### Table of band gap, density and volume per atom for crystals that contain fluorine

The table below lists the band gap, density and volume per atom of 9 crystals that contain fluorine, all calculated with PBE in SIESTA.

```
crystal  structure  band gap (eV)  density (g/cm³)  volume per atom (Å³)
Na5Br4F     I4/mmm           3.50             2.79                26.960
Y3AlF12      Im-3m           6.71             2.87                18.896
YAlF6       P4/mmm           6.39             2.87                16.621
Ca2BrF3        R3m           4.64             3.24                18.555
MgZnNF        P3m1           0.00             3.56                14.321
CsF      rock salt           5.33             4.52                27.888
InF3          R-3c           3.76             4.69                15.223
ZnF2      P4_2/mnm           3.92             4.82                11.869
IrF3          R-3c           1.03             8.23                12.572
```

- On the whole, the volume per atom goes down as the density goes up: where the density is higher, the volume per atom tends to be smaller.
- Not every pair fits. CsF has a density of 4.52 g/cm³ and YAlF6 one of 2.87 g/cm³, so the density of CsF is higher, but the volume per atom of CsF is larger: 27.888 Å³, compared with 16.621 Å³ for YAlF6.
- It may seem odd that CsF is denser than YAlF6 while taking up more room per atom. The explanation is the mean atomic mass, which is 76.0 u for CsF and 28.7 u for YAlF6. Because density is this mass divided by the volume per atom, the heavier atoms decide the comparison.
- The highest density belongs to IrF3 (8.23 g/cm³). The lowest density belongs to Na5Br4F (2.79 g/cm³).